## Crystals that contain oxygen: volume per atom, isotopically pure lattice thermal conductivity at 300 K and density

The volume per atom, isotopically pure lattice thermal conductivity at 300 K and density in this table come from PET-OMAD-S+D3(BJ) calculations in UPET 0.3.1 and cover 12 crystals that contain oxygen. I took the mean atomic mass straight from the formula, not from the calculations.

| crystal | volume per atom (Å³) | mean atomic mass (u) | lattice thermal conductivity at 300 K, single isotopes (W/(m K)) | density (g/cm³) |
|---|---|---|---|---|
| SiO2 (rutile) | 7.76 | 20 | 95.4 | 4.3 |
| MgAl2O4 (spinel) | 9.36 | 20 | 34.6 | 3.6 |
| Al2O3 (R-3c) | 8.44 | 20 | 39.1 | 4.0 |
| LiCoO2 (R-3m) | 7.69 | 24 | 35.0 | 5.3 |
| MgZnO2 (P6_3mc) | 11.63 | 30 | 38.8 | 4.3 |
| GeO2 (rutile) | 9.30 | 35 | 48.0 | 6.2 |
| ZrO2 (P4_2/nmc) | 10.86 | 41 | 7.1 | 6.3 |
| Na2HgO2 (I4/mmm) | 14.65 | 56 | 7.3 | 6.3 |
| Ba2MgWO6 (Fm-3m) | 12.91 | 58 | 7.6 | 7.4 |
| Ba2ZnWO6 (Fm-3m) | 12.98 | 62 | 4.6 | 7.9 |
| La2SO2 (P-3m1) | 18.94 | 68 | 8.5 | 6.0 |
| HfO2 (Pca2_1) | 10.76 | 70 | 11.9 | 10.8 |

Of all entries, SiO2 has the highest isotopically pure lattice thermal conductivity at 300 K, at 95.4 W/(m K), and Ba2ZnWO6 has the lowest, at 4.6 W/(m K). On the whole, isotopically pure lattice thermal conductivity at 300 K falls as volume per atom rises in this table, with some exceptions. One case against the trend: for GeO2 the volume per atom is 9.30 Å³ and the isotopically pure lattice thermal conductivity at 300 K is 48.0 W/(m K), for LiCoO2 the volume per atom is 7.69 Å³ and the isotopically pure lattice thermal conductivity at 300 K is 35.0 W/(m K). The larger volume per atom here comes with the higher isotopically pure lattice thermal conductivity at 300 K. A further case is La2SO2 compared with ZrO2. Its volume per atom is larger (18.94 Å³ versus 10.86 Å³), and still the isotopically pure lattice thermal conductivity at 300 K comes out higher for La2SO2, at 8.5 W/(m K) against 7.1 W/(m K) for ZrO2. The volume per atom hardly separates SiO2 (7.76 Å³) from LiCoO2 (7.69 Å³). The isotopically pure lattice thermal conductivity at 300 K does: 95.4 W/(m K) against 35.0 W/(m K).